The table lists 18 crystals of space group P6_3mc with their volume per atom, density and formation energy, calculated with MACE-MPA-0 in MACE 0.3.16.

```
crystal   volume per atom (Å³)  density (g/cm³)  formation energy (eV/atom)
TiSiO4                  20.845             1.86                       -3.04
SrCaMg4                 29.849             2.09                       -0.11
SnSiO4                  22.911             2.55                       -2.13
CuCSN                   17.935             2.82                        0.09
MgZn2Te3                31.516             4.72                       -0.62
MgIn2SbP                26.858             5.03                       -0.17
CdO                     17.078             6.24                       -1.14
HgZnTe2                 33.272             6.50                       -0.32
GaIn3N4                 14.891             6.55                       -0.10
GaPb3PO7                17.427             6.62                       -1.73
CrN                      8.220             6.67                       -0.50
La7Pd3                  31.055             6.91                       -0.53
La7Ir3                  30.126             8.54                       -0.59
YAuSn                   24.052             9.31                       -0.85
HfTiMoC                 14.857             9.34                       -0.26
LaAuSn                  26.394             9.53                       -0.88
DyAuSn                  23.885            11.08                       -0.83
DyAuGe                  21.137            11.32                       -0.84
```

No clear relation between the volume per atom and the density is seen in this table. For each crystal the density is the mean atomic mass divided by the volume per atom. Expressed in u and Å³, this ratio is converted to g/cm³ by multiplying by 1.6605.